## Outward shift of the neighbours and maximum gap near the Fermi level across point defects in crystals that contain gallium

Here are 14 point defects in crystals that contain gallium with their outward shift of the neighbours and maximum gap near the Fermi level. The values come from r2SCAN calculations run in VASP.

| crystal | crystal structure | defect | mean outward shift of neighbours (Å) | max. gap near the Fermi level (eV) |
|---|---|---|---|---|
| AlGaB4N6 | Pm | B vacancy (site 3 of 4), cell of 23 atoms | 0.2 | 1.62 |
| Ga3SbAs2 | Cm | Sb-on-As antisite (site 1 of 4), cell of 36 atoms | 0.1 | 0.52 |
| Al2Ga4As3P3 | Pm | Ga-on-As antisite (site 2 of 3), cell of 24 atoms | 0.0 | 0.51 |
| CsGaS2 | C2/c | Cs vacancy, cell of 31 atoms | 0.0 | 3.75 |
| AlGaIn2O6 | Cm | O vacancy (next to 2 Al and 1 In), cell of 29 atoms | 0.0 | 1.68 |
| ScGaN2 | R-3m | Ga-on-Sc antisite, cell of 28 atoms | -0.1 | 2.16 |
| Ga3In2N5 | R3m | N vacancy (site 3 of 5), cell of 29 atoms | -0.1 | 0.98 |
| AlGa2AsP2 | P3m1 | As vacancy, cell of 23 atoms | -0.2 | 0.61 |
| Al3GaInP5 | R3m | P vacancy (site 2 of 5), cell of 29 atoms | -0.2 | 0.53 |
| BaGa4Se7 | Pc | Se vacancy (site 4 of 7), cell of 23 atoms | -0.2 | 0.85 |
| AlGaIn2Sb4 | P-4m2 | Al vacancy, cell of 31 atoms | -0.2 | 0.30 |
| AlGa4Sb5 | Imm2 | Ga vacancy (site 1 of 2), cell of 29 atoms | -0.3 | 0.46 |
| GaInSeS | – | Ga vacancy, sheet, cell of 35 atoms | -0.6 | 1.63 |
| GaSe | – | Ga vacancy, sheet, cell of 35 atoms | -0.6 | 1.13 |

The Cs vacancy in CsGaS2 has the largest maximum gap near the Fermi level in the table (3.75 eV), and the Al vacancy in AlGaIn2Sb4 has the smallest maximum gap near the Fermi level (0.30 eV). There's no clear trend linking the maximum gap near the Fermi level to the outward shift of the neighbours among these crystals. Taking the 3 crystals that contain antimony as one group, their mean maximum gap near the Fermi level is 0.43 eV, while the other crystals average 1.40 eV.